I calculated the density and volume per atom for 14 crystals of space group I4_1/amd that contain oxygen with PET-OMAD-S+D3(BJ), using UPET, and list the results below. I did not calculate the mean atomic mass. It follows from the chemical formula.

| crystal | mean atomic mass (u) | density (g/cm³) | volume per atom (Å³) |
|---|---|---|---|
| HfTiO4 | 48.39 | 6.8 | 11.819 |
| TaBiO4 | 75.65 | 8.2 | 15.352 |
| SnO2 | 50.24 | 6.2 | 13.545 |
| ZrO2 | 41.07 | 4.9 | 13.983 |
| ZrSiO4 | 30.55 | 4.7 | 10.764 |
| SiO2 | 20.03 | 3.9 | 8.511 |
| HfSnO4 | 60.20 | 7.9 | 12.691 |
| TiO2 | 26.62 | 4.0 | 11.123 |
| GeO2 | 34.88 | 5.6 | 10.352 |
| LuVO4 | 48.32 | 6.4 | 12.581 |
| BiVO4 | 53.99 | 6.4 | 13.963 |
| HfSiO4 | 45.10 | 7.1 | 10.588 |
| ScVO4 | 26.65 | 3.9 | 11.425 |
| HfO2 | 70.16 | 8.5 | 13.645 |

Crystals with a larger volume per atom mostly have a higher mean atomic mass as well. ZrO2 and HfSnO4 go against this: ZrO2 has the larger volume per atom of the two (13.983 Å³ against 12.691 Å³), yet its mean atomic mass is lower (41.07 u against 60.20 u). The volume per atom is largest for TaBiO4 and smallest for SiO2.